### Lattice parameter a and band gap of crystals of space group R-3m that contain bismuth

The following table gathers the lattice parameter a and band gap of 18 crystals of space group R-3m that contain bismuth. All values come from calculations with r2SCAN+rVV10, carried out in VASP.

```
crystal,a (Å),band gap (eV)
Bi,4.53,0.000
PbBi2Te4,4.45,0.830
Bi2Te3,4.40,0.678
Bi3Se4,4.33,0.000
GeBi2I2,4.31,0.000
Bi2Te2Se,4.31,0.503
GeBiSbTe4,4.30,0.586
Bi2Te2S,4.26,0.562
TlBiSe2,4.25,0.345
Pb4Bi2Te2S5,4.23,0.646
MgHfBi2,4.18,0.000
GeBi2As2I2,4.18,0.291
GeBi2Te2Se2,4.16,0.000
Bi2Se3,4.15,0.589
Bi2Se2S,4.10,0.571
NaBiS2,4.02,1.820
Bi2S3,4.02,0.968
AgBi2,3.42,0.000
```

In the series Bi2S3 0.968 eV, Bi2Se3 0.589 eV, Bi2Te3 0.678 eV, only one element changes, moving down a group of the periodic table, yet the band gap neither rises nor falls all the way. For these crystals, knowing the lattice parameter a tells us little about the band gap, since the two are not clearly related here. Among the crystals, 5 contain sulfur. Their band gap averages 0.913 eV, and that of the others averages 0.294 eV.